The maximum atomic spin moment and density of states near the Fermi level of films with (110) faces that contain nickel

Calculations with LDA in FLEUR gave the maximum atomic spin moment and density of states near the Fermi level of 9 films with (110) faces that contain nickel, which are collected in the table below. These calculations were based on structures that had earlier been relaxed with PBE.

| crystal | crystal structure | film | max. spin moment of an atom (μB) | DOS within 0.2 eV of the Fermi level (states/eV per atom) |
|---|---|---|---|---|
| Al2CoNi(110) | P4/mmm | 6.1 Å | 0.000 | 0.7 |
| Ni3CuPt2(110) | – | 12 Å, Cu at the surface | 0.702 | 1.7 |
| Ni(110) | fcc | 9.9 Å | 0.760 | 1.9 |
| NiPt(110) | – | 12 Å, Pt at the surface | 0.776 | 1.7 |
| Ni2PdPt(110) | Pmmm | 4.3 Å | 0.796 | 2.0 |
| MnAl2Ni(110) | P4/mmm | 7.9 Å | 2.804 | 0.6 |
| Fe2CoNi(110) | P4/mmm | 8.2 Å | 2.847 | 0.9 |
| FeNi(110) | P4/mmm | 7.1 Å | 2.859 | 1.2 |
| MnFeNi2(110) | P4/mmm | 7.4 Å | 3.766 | 1.1 |

Of the crystals in the table, MnFeNi2(110) had the largest maximum atomic spin moment, at 3.766 μB, and Al2CoNi(110) the smallest, at 0.000 μB. No clear relation between the density of states near the Fermi level and the maximum atomic spin moment was apparent in this table. Splitting the table gave a mean maximum atomic spin moment of 3.157 μB for the 3 crystals that contain iron and of 0.973 μB for the others.